The table below gives the ionisation energy and minimum direct gap of 7 sheets that contain selenium, which I calculated with PBEsol in Quantum ESPRESSO. I took the structures from an earlier relaxation at the PBE+D3(BJ) level.

```
crystal             form  ionisation energy (eV)  minimum direct gap (eV)
TiSeS       single layer                     6.2                    0.782
ZrHf3Se4S4      2 layers                     5.7                    0.565
PtSnSe4     single layer                     5.4                    1.216
MoSe2       single layer                     5.3                    1.566
As2Se3          3 layers                     5.1                    0.374
WSe2            4 layers                     4.9                    1.595
PtSe2           2 layers                     4.8                    0.752
```

The ionisation energy and the minimum direct gap do not follow each other in any clear way here.